Calculated minimum direct gap and minimum optical phonon frequency of crystals that contain gallium

The table below lists the calculated minimum direct gap and minimum optical phonon frequency of 11 crystals that contain gallium, obtained with LDA in CP2K. Unlike the other columns, the mean atomic mass comes from the chemical formula, not from the calculations.

| crystal | structure | minimum direct gap (eV) | min. optical phonon at Γ (cm⁻¹) | mean atomic mass (u) |
|---|---|---|---|---|
| Ga3AlN4 | P-4m2 | 2.36 | 152.56 | 36.52 |
| GaN | wurtzite | 1.97 | 137.81 | 41.87 |
| GaInO3 | R3c | 1.80 | 139.12 | 46.51 |
| Ga2SeS | P-3m1 | 1.13 | 16.61 | 62.62 |
| GaInCu2O4 | P-3m1 | 1.07 | 45.55 | 46.95 |
| Al2GaSb2As | Cm | 1.00 | 62.82 | 73.69 |
| AlGaSbAs | I2_12_12_1 | 0.79 | 69.83 | 73.35 |
| GaAlSb2 | P-4m2 | 0.59 | 57.69 | 85.06 |
| Ga4SbAsP2 | P-42m | 0.25 | 71.07 | 67.19 |
| AlGa7Sb8 | Pmm2 | 0.22 | 40.23 | 93.07 |
| AlGa5Sb6 | P31m | 0.16 | 38.86 | 92.18 |

The minimum optical phonon frequency ranges from 16.61 cm⁻¹ for Ga2SeS up to 152.56 cm⁻¹ for Ga3AlN4. Next, set mean atomic mass against minimum optical phonon frequency. On the whole, the crystals with a higher mean atomic mass are those with a lower minimum optical phonon frequency.

GaAlSb2 runs against this trend. Its mean atomic mass is higher than that of Ga2SeS (85.06 u against 62.62 u), yet its minimum optical phonon frequency is higher (57.69 cm⁻¹ against 16.61 cm⁻¹). Another exception appears with AlGaSbAs and GaInCu2O4: AlGaSbAs has the higher mean atomic mass (73.35 u against 46.95 u), yet its minimum optical phonon frequency is higher than that of GaInCu2O4 (69.83 cm⁻¹ against 45.55 cm⁻¹). Splitting the table helps. For the 6 crystals that contain antimony, the mean minimum optical phonon frequency is 56.75 cm⁻¹, and for the remaining ones it is 98.33 cm⁻¹.